The table below lists the mean nearest-neighbour distances of 8 crystals of space group P-4m2, as calculated with MACE-MPA-0 in MACE 0.3.16. The mean atomic mass is included for reference. It is derived from the composition, not calculated. Whether each of these crystals can actually be synthesized is not shown by such calculations. Some are known only as hypothetical structures.

| crystal | mean nearest-neighbour distance (Å) | mean atomic mass (u) |
|---|---|---|
| ZrTiPd2Sn2 | 2.7161 | 98.2 |
| Nb2Co3Ru3 | 2.6551 | 83.2 |
| Mn2NiCuSb2 | 2.5783 | 79.3 |
| ZnBeSe2 | 2.3283 | 58.1 |
| TiSiGe2 | 2.4734 | 55.3 |
| TiV3Cr8 | 2.5117 | 51.4 |
| Li2MnCoAs2 | 2.5120 | 46.3 |
| ZrHfSi2O8 | 1.8699 | 37.8 |

The largest mean nearest-neighbour distance in the table belongs to ZrTiPd2Sn2 (2.7161 Å), the smallest to ZrHfSi2O8 (1.8699 Å). Taken as a whole, the data suggest that a larger mean nearest-neighbour distance is usually accompanied by a higher mean atomic mass. An exception is Li2MnCoAs2 compared with ZnBeSe2: its mean nearest-neighbour distance is larger, 2.5120 Å against 2.3283 Å, yet its mean atomic mass, 46.3 u, is lower than the 58.1 u of ZnBeSe2.